**Band gap, ionisation energy and electron affinity: results for films with (0001) faces**

Here are the calculated band gap, ionisation energy and electron affinity of 8 films with (0001) faces. Method: PBEsol, run in SIESTA. The relaxed structures come from PBE.

```
crystal        crystal structure             film  band gap (eV)  ionisation energy (eV)  electron affinity (eV)
Ge3N4(0001)               P6_3/m            4.7 Å           0.38                    6.00                   5.628
Ge(0001)                P6_3/mmc  6.7 Å, H-capped           0.47                    4.49                   4.025
InCu3O2(0001)               R-3m            6.5 Å           0.90                    4.78                   3.883
GaInO3(0001)                 R-3            4.8 Å           1.25                    5.30                   4.055
In2S3(0001)                 R-3c            6.0 Å           1.26                    5.92                   4.652
Si3N4(0001)               P6_3/m            7.3 Å           1.73                    5.71                   3.980
Y2O3(0001)                  R-3c           10.1 Å           3.00                    3.46                   0.462
LiTaO3(0001)                 R-3           19.3 Å           4.39                    6.78                   2.384
```

Across the table, the electron affinity ranges from 0.462 eV for Y2O3(0001) to 5.628 eV for Ge3N4(0001). Where the band gap is larger, the electron affinity is usually smaller.

Compare In2S3(0001) and Ge(0001). In2S3(0001) has a larger band gap (1.26 eV, against 0.47 eV for Ge(0001)), but a larger electron affinity (4.652 eV, against 4.025 eV). The 4 crystals that contain oxygen have a mean electron affinity of 2.696 eV. For the others, the mean is 4.571 eV.